Crystals of space group R3m: band gaps

This table holds calculated band gaps for 13 crystals of space group R3m. The method was HSE06, and the program was VASP 6.6.1. The input structures had been relaxed with PBE first. The mean atomic mass was not computed in these runs. It is set by the composition.

<table>
<tr><th>crystal</th><th>mean atomic mass (u)</th><th>band gap (eV)</th></tr>
<tr><td>CsScPBr</td><td>72.19</td><td>2.62</td></tr>
<tr><td>MgPbTeSe</td><td>109.52</td><td>1.01</td></tr>
<tr><td>MgSiN2</td><td>20.10</td><td>2.72</td></tr>
<tr><td>Zn3Al2O6</td><td>31.46</td><td>3.31</td></tr>
<tr><td>Cd5Te3Se2</td><td>110.28</td><td>1.03</td></tr>
<tr><td>ZnSiN2</td><td>30.37</td><td>1.84</td></tr>
<tr><td>CsRbICl</td><td>95.18</td><td>4.82</td></tr>
<tr><td>Zn3Ga2O6</td><td>39.23</td><td>2.58</td></tr>
<tr><td>PbTiO3</td><td>60.61</td><td>3.61</td></tr>
<tr><td>Al4SbAs3</td><td>56.81</td><td>1.38</td></tr>
<tr><td>TiGe2SnO6</td><td>40.78</td><td>2.49</td></tr>
<tr><td>InAlN2</td><td>42.45</td><td>1.82</td></tr>
<tr><td>Li2AlGaGe2</td><td>42.64</td><td>0.48</td></tr>
</table>

Top of the range in band gap: CsRbICl, 4.82 eV. Bottom: Li2AlGaGe2, 0.48 eV. No clear trend links the mean atomic mass to the band gap here.